**Calculated surface energy, mean nearest-neighbour distance, work function and density of states near the Fermi level of films with (10-11) faces**

This entry covers 13 films with (10-11) faces. Their surface energy, mean nearest-neighbour distance, work function and density of states near the Fermi level were calculated with PBEsol, using VASP.

| crystal | crystal structure | film | surface energy (J/m²) | mean nearest-neighbour distance (Å) | work function (eV) | DOS within 0.2 eV of the Fermi level (states/eV per atom) |
|---|---|---|---|---|---|---|
| Al4Cd(10-11) | R-3m | 7.5 Å | 0.85 | 2.729 | 4.16 | 0.39 |
| PtTe(10-11) | R-3m | 13.5 Å | 0.92 | 2.571 | 4.80 | 0.54 |
| MgAl2(10-11) | P-3m1 | 7.6 Å | 0.80 | 2.834 | 3.84 | 0.43 |
| AlCu4(10-11) | R-3m | 9.0 Å | 1.41 | 2.461 | 4.37 | 0.35 |
| Mo2N(10-11) | R-3m | 7.4 Å | 2.56 | 2.075 | 4.04 | 0.66 |
| Ni2Pt(10-11) | P-3m1 | 6.4 Å | 2.40 | 2.410 | 5.19 | 1.65 |
| Ni3S2(10-11) | R32 | 12.0 Å | 0.90 | 2.198 | 4.69 | 0.49 |
| TaN(10-11) | P-62m | 9.7 Å | 2.71 | 2.043 | 4.11 | 0.36 |
| LaCu2(10-11) | P6/mmm | 5.3 Å | 0.94 | 2.547 | 2.54 | 0.84 |
| Y(10-11) | hcp | 5.4 Å | 1.04 | 3.342 | 3.21 | 2.34 |
| CaSi2(10-11) | R-3m | 6.5 Å | 0.99 | 2.563 | 3.98 | 0.43 |
| Sn4As3(10-11) | R-3m | 10.6 Å | 0.59 | 2.745 | 4.50 | 0.41 |
| AlB2(10-11) | P6/mmm | 12.2 Å | 1.75 | 1.905 | 4.58 | 0.11 |

The mean nearest-neighbour distance ranges from 1.905 Å for AlB2(10-11) to 3.342 Å for Y(10-11). In this table, the mean nearest-neighbour distance tends to be smaller where the surface energy is higher. Compare Y(10-11) with Ni3S2(10-11). The surface energy of Y(10-11) is higher, at 1.04 J/m² versus 0.90 J/m². Its mean nearest-neighbour distance, at 3.342 Å versus 2.198 Å, is larger all the same.